Listed in this table are 6 crystals of space group Fm-3m that contain copper, together with their maximum zone-centre phonon frequency without LO shift, volume per atom and minimum optical phonon frequency. All values were calculated with EAM using LAMMPS.

```json
[
  {"crystal": "CuAu7", "max. phonon at Γ, no LO shift (cm⁻¹)": 138.62, "volume per atom (Å³)": 16.38, "min. optical phonon at Γ (cm⁻¹)": 44},
  {"crystal": "NiCu3", "max. phonon at Γ, no LO shift (cm⁻¹)": 227.05, "volume per atom (Å³)": 12.39, "min. optical phonon at Γ (cm⁻¹)": 178},
  {"crystal": "Cu7Pd", "max. phonon at Γ, no LO shift (cm⁻¹)": 270.85, "volume per atom (Å³)": 12.25, "min. optical phonon at Γ (cm⁻¹)": 77},
  {"crystal": "Fe7Cu", "max. phonon at Γ, no LO shift (cm⁻¹)": 267.19, "volume per atom (Å³)": 11.94, "min. optical phonon at Γ (cm⁻¹)": 92},
  {"crystal": "Cu7Au", "max. phonon at Γ, no LO shift (cm⁻¹)": 247.51, "volume per atom (Å³)": 12.51, "min. optical phonon at Γ (cm⁻¹)": 61},
  {"crystal": "CoCu3", "max. phonon at Γ, no LO shift (cm⁻¹)": 237.64, "volume per atom (Å³)": 12.21, "min. optical phonon at Γ (cm⁻¹)": 185}
]
```

Crystals with a larger volume per atom tend, on the whole, to have a lower minimum optical phonon frequency. The tendency does not hold for NiCu3 and Cu7Pd. With a volume per atom of 12.39 Å³, NiCu3 lies above Cu7Pd at 12.25 Å³, yet the minimum optical phonon frequency of NiCu3 is higher, with 178 cm⁻¹ against 77 cm⁻¹. The highest minimum optical phonon frequency in the table belongs to CoCu3 (185 cm⁻¹). The lowest is that of CuAu7 (44 cm⁻¹). The minimum optical phonon frequency of Cu7Pd is 77 cm⁻¹, that of CoCu3 is 185 cm⁻¹, even though the two crystals hardly differ in volume per atom (12.25 Å³ and 12.21 Å³).